### Calculated density of states near the Fermi level, work function and mean nearest-neighbour distance of films that contain mercury

Below are calculated values for 6 films that contain mercury. The table gives the density of states near the Fermi level, work function and mean nearest-neighbour distance, computed with LDA in CP2K 2026.2.

| crystal | crystal structure | film | DOS within 0.2 eV of the Fermi level (states/eV per atom) | work function (eV) | mean nearest-neighbour distance (Å) |
|---|---|---|---|---|---|
| La3Cd4Hg2(11-20) | – | 8 Å, Cd at the surface | 0.885 | 3.954 | 3.0153 |
| HgGeSb2(11-20) | R3m | 6.7 Å | 0.593 | 4.897 | 2.6433 |
| La3Ga4Hg2(11-20) | – | 8 Å, Ga at the surface | 0.902 | 4.027 | 2.9698 |
| La3Cu4Hg2(11-20) | – | 8 Å, Cu at the surface | 0.918 | 3.506 | 2.7081 |
| LaHg2(11-20) | P6/mmm | 12.5 Å | 0.800 | 4.186 | 3.0111 |
| InHg(11-20) | – | 7 Å, Hg at the surface | 0.477 | 4.415 | 2.9454 |

Of all crystals in the table, HgGeSb2(11-20) has the largest work function and La3Cu4Hg2(11-20) the smallest. Crystals with a larger work function mostly have a lower density of states near the Fermi level. HgGeSb2(11-20) and InHg(11-20) go against this. HgGeSb2(11-20) has a larger work function (4.897 eV against 4.415 eV), yet its density of states near the Fermi level is higher (0.593 states/eV per atom against 0.477 states/eV per atom).